**Calculated formation energy and maximum atomic spin moment of crystals of space group Fddd**

Calculated values of formation energy and maximum atomic spin moment for 16 crystals of space group Fddd are collected in the table. All calculations used PBE and were run in VASP 6.6.1.

| crystal | formation energy (eV/atom) | max. spin moment of an atom (μB) |
|---|---|---|
| Ba2MnGe3 | −0.370 | 3.61 |
| Ba2LiV2Ge | 0.283 | 0.00 |
| VSnSb | −0.102 | 0.00 |
| CaNi2B2 | −0.265 | 0.00 |
| NaFe6Ag4 | 0.501 | 2.74 |
| SrMn2P4 | −0.588 | 0.19 |
| SrFe2As4 | −0.340 | 0.00 |
| CaCo2B2 | −0.362 | 0.00 |
| BaMn2As4 | −0.364 | 1.62 |
| BaFe2P4 | −0.624 | 0.00 |
| Sr2VSi3 | −0.175 | 2.59 |
| BaFe2As4 | −0.389 | 0.92 |
| LaFe2B2 | −0.319 | 0.03 |
| SrV2Rh2 | 0.007 | 0.94 |
| SrNi2P4 | −0.663 | 0.00 |
| Ba2CoSi3 | −0.340 | 1.05 |

Averaged over the 3 crystals that contain manganese, the maximum atomic spin moment is 1.81 μB, against 0.64 μB for the rest. The maximum atomic spin moment and the formation energy show no clear relation in this table.